## A table of point defects in crystals that contain oxygen and their maximum atomic spin moment and maximum gap near the Fermi level

This table covers 13 point defects in crystals that contain oxygen. Its columns show the maximum atomic spin moment and maximum gap near the Fermi level. Each value is the result of a calculation with PBEsol, done in VASP 6.6.1.

```
crystal    crystal structure                                     defect  max. spin moment of an atom (μB)  max. gap near the Fermi level (eV)
NiO                     R-3m                 Ca-doped, cell of 28 atoms                              1.29                                0.56
GeO2                  P3_121                 Fe-doped, cell of 27 atoms                              3.04                                0.72
SrTiO3                I4/mcm                                    16.7% N                              0.48                                0.77
Pb2SO5                  C2/m                                     25% In                              0.42                                0.97
K3NdP2O8              P2_1/m  O vacancy (site 6 of 6), cell of 27 atoms                              2.84                                1.09
TiGeN2O                   Cm                                    8.33% C                              0.28                                1.43
TiSi3O8                 Immm                  F-doped, cell of 36 atoms                              0.32                                1.90
Al2GaInO6                 R3                                    8.33% N                              0.48                                1.98
PbTiO3                P2_1/m                 Bi-doped, cell of 30 atoms                              0.22                                2.37
YAlGaInO6                 R3                 Zn-doped, cell of 40 atoms                              0.10                                2.90
HfGeO4                 F-43m                 In-doped, cell of 24 atoms                              0.16                                3.79
LaNbO4                I4_1/a                                     25% Ce                              0.92                                3.79
Na2MoO4               spinel               Na vacancy, cell of 27 atoms                              0.09                                4.37
```

Crystals with a larger maximum atomic spin moment mostly have a smaller maximum gap near the Fermi level. The rule is not strict, though. The tendency does not hold for LaNbO4 with 25% Ce and TiGeN2O with 8.33% C. With 0.92 μB against 0.28 μB, LaNbO4 with 25% Ce has the larger maximum atomic spin moment, but with 3.79 eV against 1.43 eV, its maximum gap near the Fermi level is larger. The maximum atomic spin moment ranges from 0.09 μB for the Na vacancy in Na2MoO4 up to 3.04 μB for Fe-doped GeO2.